The table lists the defect formation energy and maximum shift of a host atom of 7 point defects in crystals that contain nitrogen. All values were calculated with PBEsol in the unnamed plane-wave code.

\begin{tabular}{lrrrr}
\hline
crystal & crystal structure & defect & defect formation energy (eV) & max. shift of a host atom (Å) \\
\hline
Ta4Nb4CN3 & P3m1 & C-on-N antisite (site 3 of 3), cell of 48 atoms & 0.82 & 0.01 \\
Ge3N4 & I-43d & Ge interstitial, cell of 29 atoms & 7.56 & 1.10 \\
HfTa2Nb3N6 & Amm2 & Nb-on-Ta antisite (site 2 of 2), cell of 24 atoms & -0.17 & 0.02 \\
SiGe5N8 & I-4 & N vacancy (next to 3 Ge), cell of 27 atoms & 2.54 & 0.21 \\
Sc3GeN2 & P6\_3/mmc & Sc vacancy (3-fold site), cell of 35 atoms & 4.41 & 0.20 \\
AlGa6InN8 & Pm & In interstitial, cell of 33 atoms & 9.09 & 1.38 \\
Ta3NbN4O4 & Cm & O vacancy (site 4 of 4), cell of 35 atoms & 5.74 & 0.19 \\
\hline
\end{tabular}

Of all crystals in the table, the In interstitial in AlGa6InN8 has the largest maximum shift of a host atom, at 1.38 Å. The smallest maximum shift of a host atom belongs to the C-on-N antisite in Ta4Nb4CN3, at 0.01 Å. Crystals with a higher defect formation energy mostly have a larger maximum shift of a host atom as well. There are exceptions. The O vacancy in Ta3NbN4O4 does not fit the pattern when set beside the N vacancy in SiGe5N8. Its defect formation energy is higher (5.74 eV against 2.54 eV). Its maximum shift of a host atom is smaller (0.19 Å against 0.21 Å). The 3 crystals that contain niobium have a mean maximum shift of a host atom of 0.07 Å. For the others, the mean is 0.72 Å.

The defects are neutral. Their energies are for atoms exchanged with the pure elements.